Calculations with HSE06@PBE in GPAW 26.7.0 gave the band gaps of the 12 crystals of space group P2/c shown below. All structures had been relaxed with PBE before these calculations. The column of mean atomic mass derives from composition alone.

| crystal | band gap (eV) | mean atomic mass (u) |
|---|---|---|
| NaSbSe2 | 1.250 | 75.7 |
| CsSbSe2 | 2.068 | 103.2 |
| ZnTeO4 | 2.321 | 42.8 |
| Zn2SO4 | 3.479 | 32.4 |
| YSbO4 | 4.220 | 45.8 |
| HfSnO4 | 4.891 | 60.2 |
| NbInO4 | 4.928 | 45.3 |
| MgWO4 | 5.084 | 45.4 |
| LaNbO4 | 5.347 | 49.3 |
| LuNbO4 | 5.419 | 55.3 |
| LaTaO4 | 5.825 | 64.0 |
| YTaO4 | 5.938 | 55.6 |

No crystal in the table exceeds the band gap of YTaO4, which is 5.938 eV. None falls below that of NaSbSe2, which is 1.250 eV. Knowing the mean atomic mass of a crystal in this table says little about its band gap. Averaged over the 3 crystals that contain antimony, the band gap is 2.513 eV. The remaining crystals average 4.804 eV.